Crystals of three elements and their calculated volume per atom and density

We calculate the volume per atom and density of 13 crystals of three elements with SevenNet-l3i5, using SevenNet, and collect the values in the table below. Unlike the other values, the mean atomic mass follows from the formula and requires no calculation.

| crystal | structure | mean atomic mass (u) | volume per atom (Å³) | density (g/cm³) |
|---|---|---|---|---|
| In3SbAs2 | Imm2 | 103 | 31.8 | 5.4 |
| Ta3AlC2 | P6_3/mmc | 99 | 13.4 | 12.2 |
| TaSiGe | P4/mmm | 94 | 15.4 | 10.1 |
| In3As2P | Pmm2 | 88 | 28.6 | 5.1 |
| SiGe4Sn3 | Fmm2 | 84 | 27.2 | 5.2 |
| TaNbP2 | Pc | 84 | 16.0 | 8.7 |
| TiTaC2 | R-3m | 63 | 10.7 | 9.8 |
| Al5GaAs6 | Pm | 55 | 23.7 | 3.8 |
| ZrMoN2 | P-6 | 54 | 11.9 | 7.5 |
| Ni8Si7Ge | R3 | 46 | 11.7 | 6.6 |
| Mg4Ta2O9 | P3 | 40 | 11.4 | 5.8 |
| ScGaN2 | R-3m | 36 | 10.7 | 5.5 |
| Ti3CN2 | C2/m | 31 | 9.8 | 5.2 |

The volume per atom ranges from 9.8 Å³ for Ti3CN2 to 31.8 Å³ for In3SbAs2. Where the volume per atom is larger, the mean atomic mass is mostly higher too. SiGe4Sn3 and Ta3AlC2 go against this tendency: SiGe4Sn3 has the larger volume per atom (27.2 Å³ against 13.4 Å³), yet its mean atomic mass is lower (84 u against 99 u). For the crystals that contain arsenic, 3 in number, the mean volume per atom is 28.0 Å³, while the remaining crystals average 13.8 Å³.